Band gaps of crystals of four elements

For 11 crystals of four elements we have calculated the band gaps with HSE06@PBE, using GPAW, and the results are collected in the following table. The geometry of each crystal comes from an earlier relaxation with PBEsol, which is a different method from the one used here. One column stands apart: the mean atomic mass is fixed by the formula and is not a result of the calculations.

```
crystal     structure  band gap (eV)  mean atomic mass (u)
Ba2LaTaO6        Pmm2           4.52                    69
Hf2Sn2SeS7         Cm           0.92                    75
Al6SbAs2P3         C2           1.61                    44
Sr2CaMoO6        I4/m           4.18                    41
LaAl2BO6          R32           4.79                    30
LiTa2AgO6          R3           4.17                    57
Cs2LiSbI6       Fm-3m           2.23                   116
CaLi2GeO4       I-42m           6.11                    24
Mg4ZnCdO6          P1           3.58                    31
NaYSO            P3m1           4.67                    40
Al2Ga3InP6         Cm           2.22                    47
```

- The mean atomic mass tends to run against the band gap. Crystals whose band gap is larger mostly show a lower mean atomic mass, though not in every case.
- The tendency does not hold for Ba2LaTaO6 and Al6SbAs2P3. Here the crystal with the larger band gap, Ba2LaTaO6 (4.52 eV against 1.61 eV), has the higher mean atomic mass: 69 u against 44 u.
- For Cs2LiSbI6 the band gap is 2.23 eV, for Al2Ga3InP6 it is 2.22 eV, hardly different. The mean atomic mass of the two, 116 u and 47 u, differs clearly.
- The band gap spans a range from 0.92 eV for Hf2Sn2SeS7 up to 6.11 eV for CaLi2GeO4.